Calculated distance to the site's neighbours, substitution energy, maximum gap near the Fermi level and change in volume per atom for point defects in crystals that contain tellurium

We look at 9 point defects in crystals that contain tellurium in this table. The distance to the site's neighbours, substitution energy, maximum gap near the Fermi level and change in volume per atom were calculated with r2SCAN+D4, using the unnamed plane-wave code.

```
crystal      crystal structure                                                                defect  mean distance to neighbours (Å)  substitution energy (eV)  max. gap near the Fermi level (eV)  change in volume (%)
Cd2TeSe                    R3m  Sb-doped, −1.2% biaxial strain in the (0001) plane, cell of 28 atoms                            2.743                     1.810                               0.472                  0.38
Al2CuAgTe4                 I-4                                             S-doped, cell of 32 atoms                            2.384                    −0.825                               1.561                 −2.31
ZnBeTe2                  I-42d                                            Ga-doped, cell of 32 atoms                            2.752                     1.379                               1.197                  1.01
HgZnTe2                    R3m                                            Au-doped, cell of 28 atoms                            2.726                     1.430                               0.333                 −0.05
Zn7TeSe2S4                 R3m                                            In-doped, cell of 42 atoms                            2.698                     1.911                               0.469                  2.06
CdCuAgSiTe4                I-4                                            Au-doped, cell of 40 atoms                            2.742                     1.123                               0.587                 −0.95
Cs2TeCl6                 Fm-3m                                            In-doped, cell of 36 atoms                            2.535                    −1.559                               2.866                 −1.48
Ga2TeSe2                I4_1md                                            Sb-doped, cell of 30 atoms                            2.626                     1.256                               0.767                 −0.09
Sr5TeSe4                  I4/m                                            As-doped, cell of 40 atoms                            3.192                     3.106                               1.577                  0.30
```

The highest substitution energy belongs to As-doped Sr5TeSe4 (3.106 eV). The lowest substitution energy belongs to In-doped Cs2TeCl6 (−1.559 eV). Crystals with a higher substitution energy tend to have a larger change in volume per atom as well. Compare As-doped Sr5TeSe4 with Ga-doped ZnBeTe2. The substitution energy is 3.106 eV for As-doped Sr5TeSe4 and 1.379 eV for Ga-doped ZnBeTe2. By the tendency, you would expect the opposite of what we find: the change in volume per atom of As-doped Sr5TeSe4 is smaller, 0.30 % against 1.01 %. Each defect is neutral. Its energy is counted for atoms exchanged with the pure elements.